### Results for crystals that contain nitrogen: band gap and effective electron mass

For 8 crystals that contain nitrogen, band gap and effective electron mass were calculated with PBE in Quantum ESPRESSO 7.5. The table sums up what came out. The average atomic mass needs no calculation of this kind, since the formula fixes it.

```
crystal    structure  mean atomic mass (u)  band gap (eV)  electron mass (mₑ)
Si2CN4          Aea2                    18          4.368                 1.1
MgSnC2N4        C2/m                    28          0.527                 0.3
SnCN2           R-3m                    40          0.568                 0.5
YGa4N5          Immm                    44          0.400                 0.4
Ca3BiN         Pm-3m                    69          0.404                 0.1
Cu3Ag3N2       P-4m2                    68          0.522                 0.6
Sc3AlB2N6         Cm                    22          1.634                 1.8
AlInB2N4       P-4m2                    27          1.740                 0.4
```

- In most cases a higher mean atomic mass goes along with a smaller band gap.
- SnCN2 and MgSnC2N4 are a case where it does not hold. SnCN2 has 40 u for mean atomic mass and MgSnC2N4 has 28 u, yet the band gap of SnCN2 is larger, at 0.568 eV against 0.527 eV.
- The largest band gap in the table belongs to Si2CN4, at 4.368 eV, and the smallest to YGa4N5, at 0.400 eV.

PBE usually underestimates band gaps compared with measurement. One caveat: not all of these crystals are known to be makeable, and calculations of this kind do not settle that. Some are paper-only.